**Worked example: volume per atom, elastic constant C13 and elastic constant C11 of crystals that contain germanium**

Below are 10 crystals that contain germanium. For each one the volume per atom, elastic constant C13 and elastic constant C11 were calculated with PBEsol, using the unnamed code.

\begin{tabular}{lrrr}
\hline
crystal & volume per atom (Å³) & C13 (GPa) & C11 (GPa) \\
\hline
Cu2HgGeTe4 (I-42m) & 27.96 & 45.18 & 72.8 \\
ScCdGe (P6\_3mc) & 19.12 & 55.98 & 117.1 \\
Si9Ge5 (R3m) & 20.93 & 37.48 & 170.3 \\
Hf2SiGeS2 (P-4m2) & 16.53 & 82.29 & 257.2 \\
WMoSiGe (P3m1) & 15.07 & 187.74 & 285.8 \\
Ge3N4 (P6\_3/m) & 12.39 & 94.11 & 295.2 \\
Cu2GeSnO6 (R3) & 10.31 & 135.14 & 301.7 \\
TiWGe (I4mm) & 15.18 & 123.13 & 310.1 \\
VWGe (I4mm) & 14.23 & 162.35 & 323.0 \\
WSiGe (I4mm) & 14.13 & 101.10 & 385.1 \\
\hline
\end{tabular}

Of all the crystals, Cu2HgGeTe4 has the largest volume per atom. It is 27.96 Å³. At the other end stands Cu2GeSnO6, with 10.31 Å³. The elastic constant C11 and the volume per atom mostly move in opposite ways. A crystal with a higher elastic constant C11 usually has a smaller volume per atom. Not every pair follows the trend. Take TiWGe and Ge3N4, with an elastic constant C11 of 310.1 GPa and 295.2 GPa. The volume per atom values are 15.18 Å³ and 12.39 Å³. So the volume per atom of TiWGe is larger, against the trend.